I ran PBE0 calculations in VASP for 14 crystals that contain indium, and the table below gives the band gaps that came out of them. For the structures, I took the ones previously relaxed with PBE. Unlike the other columns, the mean atomic mass was not calculated but simply taken from the formula.

| crystal | structure | band gap (eV) | mean atomic mass (u) |
|---|---|---|---|
| InSb | wurtzite | 0.7 | 118 |
| AlGa2InSb4 | R3m | 0.8 | 96 |
| In2SbP | P-4m2 | 0.8 | 96 |
| In2PN | P3m1 | 0.6 | 69 |
| Al2In2SbAsP2 | Pmm2 | 1.9 | 68 |
| TaInO4 | Cmcm | 5.2 | 60 |
| In2O3 | P-3m1 | 2.7 | 56 |
| GaInN2 | P3m1 | 2.0 | 53 |
| InCuO2 | P6_3/mmc | 2.3 | 53 |
| GaInO3 | R3c | 3.8 | 47 |
| YSc2InN4 | Cmmm | 2.6 | 44 |
| ScInO3 | R3c | 4.9 | 42 |
| Sc3AlIn2N6 | C2/m | 3.6 | 40 |
| Al2InN3 | P3m1 | 2.9 | 35 |

TaInO4 comes out with the largest band gap in the table (5.2 eV), and In2PN with the smallest band gap (0.6 eV). The mean atomic mass tends to move opposite to the band gap, in the sense that crystals whose band gap is larger mostly have a lower mean atomic mass. An example that does not follow the pattern is TaInO4, whose band gap of 5.2 eV exceeds the 2.6 eV of YSc2InN4, while the mean atomic mass of TaInO4 (60 u) is higher than that of YSc2InN4 (44 u). The mean band gap is 3.8 eV for the 5 crystals that contain oxygen and 1.8 eV for all the others.